# Computed densities of states near the Fermi level of selected crystals of space group P2/m

Listed here are 16 crystals of space group P2/m with their densities of states near the Fermi level. The values were calculated with SCAN, using VASP. All structures used here had first been relaxed with PBEsol. Unlike the other columns, the mean atomic mass comes from the formula rather than from the calculations. It should be borne in mind that calculations of this sort cannot establish whether all of these crystals can be made. Some exist only on paper.

```
crystal,mean atomic mass (u),DOS within 0.2 eV of the Fermi level (states/eV per atom)
ZrHf2TiN4,69,0.343
HfTiTa2N4,81,0.372
TaMo3,117,0.408
Cr2CuS4,42,0.437
ZrTi2CrN4,37,0.452
AgAuPt2,174,0.466
Co2CuAg,72,0.483
WMo7,107,0.552
TiNiTe4,103,0.609
Cr7W,68,0.631
TaNbW2,160,0.639
FeCo2Ni,58,0.695
Fe2NiPt,91,0.775
NiMo3,87,0.830
Fe2NiRu,68,0.921
Ta7W,181,1.124
```

The density of states near the Fermi level is highest for Ta7W and lowest for ZrHf2TiN4, the two values being 1.124 states/eV per atom and 0.343 states/eV per atom. The values give no sign of a systematic link between the density of states near the Fermi level and the mean atomic mass. Close agreement in density of states near the Fermi level between Cr7W and TaNbW2 (0.631 states/eV per atom against 0.639 states/eV per atom) is not matched in mean atomic mass, where the values are 68 u and 160 u. Crystals that contain nitrogen, 3 in number, show a mean density of states near the Fermi level of 0.389 states/eV per atom, compared with 0.659 states/eV per atom for the rest.